## Summary of Fermi velocity and mean nearest-neighbour distance across crystals that contain germanium

Below are Fermi velocity and mean nearest-neighbour distance of 6 crystals that contain germanium. All values come from PBEsol calculations run in VASP.

```
crystal            mean Fermi velocity (×10⁵ m/s)  mean nearest-neighbour distance (Å)
TiGe3 (I4/mmm)                                4.6                                 2.70
PtIrSiGe (P4mm)                               5.2                                 2.47
TaGe (rock salt)                              6.0                                 2.60
CaGe2 (P6/mmm)                                8.0                                 2.76
PdGe2 (fluorite)                              8.8                                 2.59
Li2AgGe (Heusler)                            10.1                                 2.66
```

The mean nearest-neighbour distance spans 2.47 Å (PtIrSiGe) to 2.76 Å (CaGe2). This table shows no consistent relation between the Fermi velocity and the mean nearest-neighbour distance.